**Crystals of three elements: calculated density and band gap**

The following table gives the density and band gap for 17 crystals of three elements. These values come from SCAN calculations carried out in GPAW 26.7.0.

```
crystal                density (g/cm³)  band gap (eV)
LiY2Pt (Heusler)                   7.3            0.0
LiTlGe (half-Heusler)              7.2            0.0
BaRu2As2 (I4/mmm)                  7.6            0.0
LiSc2Pt (Heusler)                  6.9            0.0
SrLi2Ga2 (I4/mmm)                  3.6            0.0
ScGa2Mo (Pmm2)                     6.9            0.0
Ga2BiAs (R3m)                      6.5            0.0
TiInAu (half-Heusler)              9.8            0.7
HfInAu (half-Heusler)             12.6            0.7
ZrInAu (half-Heusler)             10.1            0.7
InBN2 (P3m1)                       6.1            1.2
Ga2AsP (P-4m2)                     4.7            1.4
NaTaN2 (R-3m)                      8.1            1.6
KNa2P (Heusler)                    2.1            1.7
Sr2SeS (P4/mmm)                    4.1            2.8
SrHfO3 (R3m)                       7.5            4.4
K2SiF6 (Fm-3m)                     2.8            8.5
```

HfInAu has the highest density in the table, and KNa2P has the lowest density. No systematic trend connects the density with the band gap in the table. The density of BaRu2As2 (7.6 g/cm³) is close to that of SrHfO3 (7.5 g/cm³), whereas their band gap differs clearly, 0.0 eV compared with 4.4 eV. For the 3 crystals that contain gold, the mean density is 10.8 g/cm³. The remaining crystals average 5.8 g/cm³. In the series TiInAu 9.8 g/cm³, ZrInAu 10.1 g/cm³, HfInAu 12.6 g/cm³, the density rises at each step down the group.